**Debye temperature and volume per atom for crystals of two elements**

We start from a table of 10 crystals of two elements. For each one it gives the Debye temperature and volume per atom, as calculated with MACE-MPA-0 in MACE.

| crystal | structure | elastic Debye temperature (K) | volume per atom (Å³) |
|---|---|---|---|
| Pt3Si2 | Cmcm | 287.40 | 15.27 |
| Nb3W | P4/mmm | 211.25 | 17.71 |
| VAl3 | I4/mmm | 621.59 | 14.23 |
| CoCu | P4/mmm | 414.40 | 11.46 |
| CoW7 | Cmmm | 335.00 | 15.54 |
| MnW | CsCl type | 313.82 | 13.29 |
| NbO2 | I4_1/a | 505.26 | 12.21 |
| In4Au | Ccce | 103.40 | 25.67 |
| Si7C5 | P3m1 | 801.34 | 11.83 |
| InP | rock salt | 304.18 | 21.10 |

Of the crystals in the table, Si7C5 has the highest Debye temperature, 801.34 K, and In4Au the lowest, 103.40 K. If we order the crystals by volume per atom, the Debye temperature mostly falls along the list. A case that runs against it is VAl3, whose volume per atom of 14.23 Å³ exceeds the 11.46 Å³ of CoCu, while its Debye temperature of 621.59 K is higher than the value for CoCu, 414.40 K.